### Table of silicon-doped crystals that contain gallium with distance to the site's neighbours and density of states near the Fermi level

Here are 9 silicon-doped crystals that contain gallium with their distance to the site's neighbours and density of states near the Fermi level. These values come from PBEsol calculations run in GPAW.

```json
[
  {"crystal": "Zr2Ga", "crystal structure": "I4/mcm", "defect": "Si-doped, cell of 24 atoms", "mean distance to neighbours (Å)": 2.789, "DOS within 0.4 eV of the Fermi level (states/eV per atom)": 0.9},
  {"crystal": "GaIn2Te2Se", "crystal structure": "P3m1", "defect": "Si-doped, cell of 24 atoms", "mean distance to neighbours (Å)": 2.776, "DOS within 0.4 eV of the Fermi level (states/eV per atom)": 0.4},
  {"crystal": "Zr3Ga2", "crystal structure": "P4/mbm", "defect": "Si-doped, cell of 30 atoms", "mean distance to neighbours (Å)": 2.771, "DOS within 0.4 eV of the Fermi level (states/eV per atom)": 1.0},
  {"crystal": "Ga", "crystal structure": "Cmce", "defect": "Si-doped, cell of 32 atoms", "mean distance to neighbours (Å)": 2.649, "DOS within 0.4 eV of the Fermi level (states/eV per atom)": 0.2},
  {"crystal": "Ga2Cu", "crystal structure": "P4/mmm", "defect": "Si-doped, cell of 24 atoms", "mean distance to neighbours (Å)": 2.635, "DOS within 0.4 eV of the Fermi level (states/eV per atom)": 0.3},
  {"crystal": "Li2GaAu", "crystal structure": "F-43m", "defect": "Si-doped, cell of 32 atoms", "mean distance to neighbours (Å)": 2.616, "DOS within 0.4 eV of the Fermi level (states/eV per atom)": 0.3},
  {"crystal": "LiGa2Ir", "crystal structure": "Heusler", "defect": "Si-doped, cell of 32 atoms", "mean distance to neighbours (Å)": 2.544, "DOS within 0.4 eV of the Fermi level (states/eV per atom)": 0.4},
  {"crystal": "CaGaGe", "crystal structure": "P6_3/mmc", "defect": "Si-doped, cell of 36 atoms", "mean distance to neighbours (Å)": 2.499, "DOS within 0.4 eV of the Fermi level (states/eV per atom)": 0.2},
  {"crystal": "BaGa2H2", "crystal structure": "P-3m1", "defect": "Si-doped, cell of 30 atoms", "mean distance to neighbours (Å)": 1.584, "DOS within 0.4 eV of the Fermi level (states/eV per atom)": 0.1}
]
```

Distance to the site's neighbours and density of states near the Fermi level broadly move in the same direction in this set: a larger distance to the site's neighbours tends to come with a higher density of states near the Fermi level. Si-doped Ga and Si-doped LiGa2Ir go against the trend. The distance to the site's neighbours is larger for Si-doped Ga (2.649 Å versus 2.544 Å), but the density of states near the Fermi level of Si-doped Ga (0.2 states/eV per atom) is lower than that of Si-doped LiGa2Ir (0.4 states/eV per atom). The density of states near the Fermi level ranges from 0.1 states/eV per atom for Si-doped BaGa2H2 up to 1.0 states/eV per atom for Si-doped Zr3Ga2.